# Table of defect formation energy and gap between filled and empty levels for point defects in crystals that contain sulfur

The table contains 6 point defects in crystals that contain sulfur. For each crystal it shows the defect formation energy and gap between filled and empty levels, calculated with r2SCAN+D3(BJ) in VASP.

| crystal | crystal structure | defect | defect formation energy (eV) | gap between filled and empty levels (eV) |
|---|---|---|---|---|
| W4TeS7 | P3m1 | W vacancy (site 3 of 4), cell of 35 atoms | 6.47 | 0.000 |
| Mo2TeS3 | P3m1 | S interstitial, cell of 25 atoms | 1.41 | 0.000 |
| Hf2PtS6 | P-3m1 | Pt vacancy, cell of 35 atoms | 4.12 | 0.533 |
| Ga8Se5S3 | P3m1 | Se vacancy (site 2 of 5), cell of 47 atoms | 3.00 | 0.781 |
| MoSeS | Pnma | Se-on-S antisite, cell of 24 atoms | 0.47 | 0.995 |
| Mo2SBr2 | Cmcm | S interstitial, cell of 31 atoms | 1.08 | 1.225 |

In general, the defect formation energy is lower where the gap between filled and empty levels is larger, although there are exceptions. The Pt vacancy in Hf2PtS6 and the S interstitial in Mo2TeS3 do not follow this tendency. The Pt vacancy in Hf2PtS6 has the larger gap between filled and empty levels (0.533 eV against 0.000 eV), but its defect formation energy is higher (4.12 eV against 1.41 eV). Defect energies in this section are for neutral defects, with atoms exchanged with the pure elements.